# The maximum zone-centre phonon frequency without LO shift and volume per atom of crystals of space group I-4m2 from calculation

Using SevenNet, I obtained the maximum zone-centre phonon frequency without LO shift and volume per atom of 12 crystals of space group I-4m2 at the SevenNet-l3i5 level. These calculated values are listed in the table.

```
crystal,"max. phonon at Γ, no LO shift (cm⁻¹)",volume per atom (Å³)
Ti2Al3N3O4,942,11.088
ZrTiO4,637,13.314
NbBiO4,625,16.289
KScAg4O4,590,16.332
Li2YInO4,493,12.165
ZrSi2Ge3,369,23.487
AlCoNiCu,326,11.569
MgZn2Se3,295,24.761
WMoGe,231,17.039
Sc2GeTe2Se2,229,26.663
BaCoNiAs2,221,20.335
GeSb2Se4,144,26.726
```

I observe a general tendency for the maximum zone-centre phonon frequency without LO shift to be lower in crystals whose volume per atom is larger, with some exceptions. This does not hold for NbBiO4 and AlCoNiCu. Although NbBiO4 has the larger volume per atom (16.289 Å³ against 11.569 Å³), its maximum zone-centre phonon frequency without LO shift (625 cm⁻¹) is higher than that of AlCoNiCu (326 cm⁻¹).